**Computed values for crystals of space group Pmn2_1: band gaps**

Using r2SCAN+D3(BJ) as implemented in GPAW, the band gaps were computed for 7 crystals of space group Pmn2_1. The table summarizes these values. All structures had first been relaxed using PBEsol, and these calculations start from the relaxed geometries. The column for mean atomic mass comes from the chemical formula alone and not from the calculations.

```
crystal  mean atomic mass (u)  band gap (eV)
Ge2SnPb                 117.8           0.00
In2SeS                   85.2           0.93
GaInAsP                  72.6           1.03
GaAlAs2                  61.6           1.46
AlInAsP                  61.9           1.80
Ga2SeS                   62.6           2.00
Al2SeS                   41.2           2.10
```

The band gap ranges from 0.00 eV for Ge2SnPb to 2.10 eV for Al2SeS. Crystals with a larger band gap tend to have a lower mean atomic mass, although the relation is not strict. The comparison of Ga2SeS with GaAlAs2 runs against this pattern. Although Ga2SeS has a larger band gap (2.00 eV versus 1.46 eV), its mean atomic mass of 62.6 u is higher than that of GaAlAs2 (61.6 u). A clear trend appears in the series Al2SeS 2.10 eV, Ga2SeS 2.00 eV, In2SeS 0.93 eV. Here a single element moves down its group, and the band gap becomes smaller each time. If the table is divided into the 3 crystals that contain aluminium and the others, the mean band gap of the two groups is 1.79 eV and 0.99 eV respectively.